Using rSCAN in Quantum ESPRESSO, we calculated the band gaps of 11 crystals of space group Pm, which the table below summarizes. Structural relaxation had been carried out with r2SCAN before the present calculations. The mean atomic mass follows from the formula alone and does not depend on the calculations.

```
crystal,band gap (eV),mean atomic mass (u)
Zr2HfSiO8,3.271,43
Ta3NbO10,3.079,57
TaNb3O10,3.027,44
HfTi2SiO8,2.212,36
KAuH2S2,1.397,50
RbAuH2S2,1.391,58
TaNbV2O10,1.390,38
TaNb2VO10,1.286,41
LiAuH2S2,0.973,45
TiPt3Si4,0.000,93
ZrTi3Si4,0.000,43
```

The band gap and the mean atomic mass show no clear relation in this set.